## Films with (111) faces and their electron affinity, minimum direct gap and ionisation energy

Listed below are 13 films with (111) faces together with their electron affinity, minimum direct gap and ionisation energy. These values were obtained from calculations with r2SCAN performed in VASP. The crystal structures had been relaxed beforehand with PBEsol.

\begin{tabular}{lrrrrr}
\hline
crystal & crystal structure & film & electron affinity (eV) & minimum direct gap (eV) & ionisation energy (eV) \\
\hline
Na2O(111) & antifluorite & 19.2 Å & 1.06 & 2.1 & 3.157 \\
C(111) & diamond & 8.2 Å, H-capped & 0.48 & 3.3 & 3.743 \\
Ca2OsH6(111) & Fm-3m & 8.3 Å & 0.84 & 3.1 & 3.904 \\
Cu2O(111) & Pn-3m & 9.8 Å & 4.12 & 0.7 & 4.859 \\
Si(111) & diamond & 12.5 Å, H-capped & 3.74 & 2.1 & 4.927 \\
Ag2O(111) & – & 11 Å, O at the surface & 4.47 & 0.6 & 5.075 \\
Cs2SnI6(111) & Fm-3m & 20.0 Å & 5.39 & 0.4 & 5.836 \\
Sr3H2F4(111) & – & 10 Å, H at the surface & 0.92 & 5.3 & 5.878 \\
CaClF(111) & – & 8 Å, F at the surface & 1.09 & 5.7 & 6.549 \\
Cs2GeCl6(111) & Fm-3m & 17.7 Å & 4.17 & 2.7 & 6.872 \\
CaCl2(111) & – & 8 Å, Cl at the surface & 1.77 & 5.9 & 7.682 \\
SrF2(111) & fluorite & 16.6 Å & 0.83 & 7.4 & 8.150 \\
CaF2(111) & fluorite & 12.5 Å & 0.87 & 7.8 & 8.511 \\
\hline
\end{tabular}

On the whole, the electron affinity decreased as the minimum direct gap increased, so that crystals with a larger minimum direct gap mostly had a smaller electron affinity. A comparison of CaCl2(111) and Ca2OsH6(111) gave a contrary result: CaCl2(111) had a larger minimum direct gap (5.9 eV, against 3.1 eV for Ca2OsH6(111)), but its electron affinity was larger (1.77 eV, against 0.84 eV).